The table holds calculated density of states near the Fermi level and outward shift of the neighbours. It covers 9 point defects in crystals that contain gold. The calculations used PBE in the unnamed code.

| crystal | crystal structure | defect | DOS within 0.4 eV of the Fermi level (states/eV per atom) | mean outward shift of neighbours (Å) |
|---|---|---|---|---|
| AgAu7 | Fm-3m | Au vacancy (next to 2 Ag and 10 Au), cell of 31 atoms | 0.3 | -0.051 |
| Au | hcp | Au vacancy, cell of 35 atoms | 0.3 | -0.053 |
| Al5Ga3Au4 | P-43m | Ga-on-Au antisite, cell of 24 atoms | 0.3 | 0.034 |
| Ag3Au3Sn2 | Amm2 | Au vacancy (site 1 of 2), cell of 31 atoms | 0.3 | -0.057 |
| Zn3Al5Au4 | P-42m | Au-on-Zn antisite (next to 2 Al, 4 Au and 4 Zn), cell of 24 atoms | 0.3 | 0.010 |
| CuAuSn2 | P-6m2 | Cu-on-Sn antisite (next to 3 Au and 3 Cu), cell of 32 atoms | 0.4 | -0.087 |
| Zr3HfIn6Au6 | I-42m | In vacancy (next to 6 Au, 1 Hf, 2 In and 3 Zr), cell of 31 atoms | 0.7 | -0.095 |
| Fe2Ni2CuAu | Pm | Cu-on-Ni antisite (next to 2 Au, 1 Cu, 3 Fe and 6 Ni), cell of 36 atoms | 0.9 | 0.016 |
| Zr3Au | Pm-3n | Zr vacancy, cell of 31 atoms | 1.1 | -0.040 |

In this table the density of states near the Fermi level and the outward shift of the neighbours show no clear relation. The outward shift of the neighbours is largest for the Ga-on-Au antisite in Al5Ga3Au4, 0.034 Å, and smallest for the In vacancy in Zr3HfIn6Au6, -0.095 Å.